# Calculated values of effective electron mass and band gap across crystals of four elements

This table summarises the effective electron mass and band gap of 7 crystals of four elements. Each value comes from an rVV10 calculation run in Quantum ESPRESSO. The crystal structures were relaxed beforehand with PBEsol.

\begin{tabular}{lrrr}
\hline
crystal & structure & electron mass (mₑ) & band gap (eV) \\
\hline
Y4ScInN6 & P-6m2 & 0.288 & 0.853 \\
Ti2SiPbO8 & P3m1 & 0.783 & 1.602 \\
YScAl2N4 & P-42m & 0.417 & 1.805 \\
ScAl2InN4 & P-42m & 0.269 & 2.310 \\
LiBePS4 & I-4 & 1.284 & 2.658 \\
ScAl2GaN4 & P-42m & 0.301 & 2.972 \\
SiGeN2O & Cc & 0.412 & 3.707 \\
\hline
\end{tabular}

In terms of effective electron mass, the extremes are LiBePS4 (1.284 mₑ) and ScAl2InN4 (0.269 mₑ). No clear trend links the band gap to the effective electron mass across this set. The mean effective electron mass is 0.319 mₑ among the 4 crystals that contain scandium and 0.826 mₑ among the rest.